## Calculated volume per atom, density, effective electron mass and formation energy for crystals that contain gallium

I ran PBE calculations in VASP on 12 crystals that contain gallium, and the table below collects their volume per atom, density, effective electron mass and formation energy.

```
crystal,volume per atom (Å³),density (g/cm³),electron mass (mₑ),formation energy (eV/atom)
Nb3AlGa2N8 (Pm),14.1,4.67,1.005,-0.716
TaGaO4 (Pmc2_1),12.7,6.86,0.778,-2.343
ScGa3Cu4O8 (P-3m1),11.9,5.56,0.487,-1.570
GaCuO2 (P6_3/mmc),11.4,6.00,0.451,-1.322
Sc2AlGaN4 (P-1),10.4,4.83,0.405,-1.173
Al3Ga4InO12 (R3),10.0,5.56,0.269,-2.193
Al2GaN3 (Pm),11.0,4.16,0.263,-1.079
ZnAlGaO4 (R3m),10.7,5.01,0.255,-2.024
AlGa2In2N5 (C222_1),13.1,5.90,0.104,-0.372
GaInP2 (R3m),23.6,4.33,0.064,-0.292
Al3Ga5As8 (Cm),23.7,4.51,0.047,-0.398
AlGa4Sb2AsP2 (Cm),24.8,4.60,0.043,-0.285
```

I find the largest volume per atom for AlGa4Sb2AsP2 (24.8 Å³) and the smallest for Al3Ga4InO12 (10.0 Å³). Where the formation energy is higher, the volume per atom is usually larger too. Compare Sc2AlGaN4 with TaGaO4: Sc2AlGaN4 has the higher formation energy (-1.173 eV/atom versus -2.343 eV/atom), but a volume per atom (10.4 Å³) that is smaller than that of TaGaO4 (12.7 Å³). The crystals that contain oxygen, 5 in number, average 11.3 Å³ in volume per atom, while the rest average 17.2 Å³.